Films with (100) faces: calculated minimum direct gap, electron affinity and ionisation energy

The following table summarizes the minimum direct gap, electron affinity and ionisation energy of 10 films with (100) faces, as calculated with VASP 6.6.1 at the HSE06 level. All calculations were performed on geometries previously relaxed with PBEsol.

| crystal | crystal structure | film | minimum direct gap (eV) | electron affinity (eV) | ionisation energy (eV) |
|---|---|---|---|---|---|
| RbLiSe(100) | P4/nmm | 6.8 Å | 2.8 | 1.901 | 4.58 |
| SnPb2TeSe2(100) | Imm2 | 8.7 Å | 1.1 | 3.662 | 4.75 |
| Ga2InSb3(100) | Imm2 | 8.8 Å | 1.3 | 3.657 | 4.91 |
| Ga3SbAs2(100) | I-4m2 | 8.2 Å | 1.4 | 3.677 | 5.04 |
| AlGa4As4P(100) | I-4m2 | 6.0 Å | 1.3 | 4.739 | 5.54 |
| Te5Se(100) | C2 | 5.9 Å | 1.2 | 4.932 | 5.56 |
| YAgTe2(100) | P-42_1m | 17.3 Å | 1.3 | 4.351 | 5.68 |
| SnO2(100) | – | 11 Å, O at the surface | 2.5 | 6.162 | 8.27 |
| TiO2(100) | rutile | 11.5 Å | 3.7 | 5.019 | 8.68 |
| ZrGeO4(100) | I-4m2 | 3.8 Å | 5.0 | 3.947 | 8.92 |

Crystals with a higher ionisation energy tend to have a larger electron affinity as well. This tendency does not hold for ZrGeO4(100) and Te5Se(100). Although ZrGeO4(100) has the higher ionisation energy of the two (8.92 eV against 5.56 eV), its electron affinity, 3.947 eV, is smaller than that of Te5Se(100), 4.932 eV. Among the crystals considered, SnO2(100) has the largest electron affinity, at 6.162 eV, while the smallest electron affinity, 1.901 eV, is obtained for RbLiSe(100). The mean electron affinity amounts to 5.043 eV for the 3 crystals that contain oxygen and to 3.846 eV for the others.